### Crystals of space group Ama2 and their density and Poisson's ratio

We ran PET-OMat-S calculations in UPET on 7 crystals of space group Ama2, and what you see in the table are the resulting density and Poisson's ratio.

| crystal | density (g/cm³) | Poisson's ratio |
|---|---|---|
| CdCu2SiS4 | 4.000 | 0.372 |
| GaInAg2Te4 | 5.605 | 0.354 |
| CuAgHgGeS4 | 5.300 | 0.373 |
| CuAgHgGeSe4 | 6.069 | 0.379 |
| CuAgHgGeTe4 | 6.277 | 0.379 |
| LaZnCo2Ni2 | 8.139 | 0.325 |
| CdAg2SnSe4 | 5.399 | 0.391 |

For Poisson's ratio and density, there's no clear pattern across the table.